Crystals that contain carbon: calculated densities of states near the Fermi level

We calculate the densities of states near the Fermi level of 9 crystals that contain carbon with LDA in Quantum ESPRESSO, and the table below gives the results. A relaxation with r2SCAN provides the crystal structures for these calculations. We add the mean atomic mass from the formula. It is not a result of the calculations.

```
crystal	structure	mean atomic mass (u)	DOS within 0.2 eV of the Fermi level (states/eV per atom)
VSiC2	P6_3mc	25.76	0.5
Ti4C3O	R-3m	30.44	0.4
Cr4BC	I422	38.47	0.9
YNi2B2C	I4/mmm	39.99	0.5
Si2Ge5C3	Cm	45.54	0.3
HfNbC2	R-3m	73.85	0.3
Ge5Sn2C	P3m1	76.57	0.1
Hf4C3O	R-3m	95.75	0.3
GePb3C2	P3m1	119.71	0.2
```

Crystals with a higher density of states near the Fermi level mostly have a lower mean atomic mass. Cr4BC and VSiC2 go against this tendency. The density of states near the Fermi level of Cr4BC is higher (0.9 states/eV per atom against 0.5 states/eV per atom), yet its mean atomic mass is higher (38.47 u against 25.76 u).

The mean density of states near the Fermi level comes to 0.2 states/eV per atom for the 3 crystals that contain germanium and to 0.5 states/eV per atom for the others. The density of states near the Fermi level ranges from 0.1 states/eV per atom for Ge5Sn2C to 0.9 states/eV per atom for Cr4BC.